Calculated volume per atom and density of crystals of space group Fm-3m

Here we compare 14 crystals of space group Fm-3m by their volume per atom and density. The values are not measured but calculated, with PBE in VASP 6.6.1. The mean atomic mass needs no calculation of this kind, since it follows from the formula alone.

| crystal | volume per atom (Å³) | mean atomic mass (u) | density (g/cm³) |
|---|---|---|---|
| MnAl3 | 14.0 | 34.0 | 4.0 |
| Y3V | 26.3 | 79.4 | 5.0 |
| Be3Mo | 10.2 | 30.7 | 5.0 |
| BiP6 | 28.4 | 56.4 | 3.3 |
| Sr3B | 33.0 | 68.4 | 3.4 |
| In3P | 24.8 | 93.9 | 6.3 |
| Ti8H | 15.6 | 42.7 | 4.5 |
| Mn2SiO6 | 9.8 | 26.0 | 4.4 |
| Sb7S | 26.3 | 110.5 | 7.0 |
| HfO3 | 9.2 | 56.6 | 10.2 |
| Sc3Cu | 20.7 | 49.6 | 4.0 |
| NaYHf2F6 | 16.9 | 58.3 | 5.7 |
| Y2WC6 | 18.2 | 48.2 | 4.4 |
| Ti7W | 27.3 | 64.9 | 3.9 |

By and large, mean atomic mass and volume per atom rise together in this table, with a higher mean atomic mass usually meaning a larger volume per atom. Compare In3P with BiP6. The mean atomic mass of In3P is 93.9 u, that of BiP6 56.4 u, and yet the volume per atom of In3P (24.8 Å³) is smaller than that of BiP6 (28.4 Å³). Another counter-example is provided by HfO3 and Ti8H. Of the two, HfO3 has the higher mean atomic mass (56.6 u against 42.7 u), but its volume per atom (9.2 Å³) is smaller than that of Ti8H (15.6 Å³). Of all the crystals listed, Sr3B has the largest volume per atom (33.0 Å³) and HfO3 the smallest (9.2 Å³).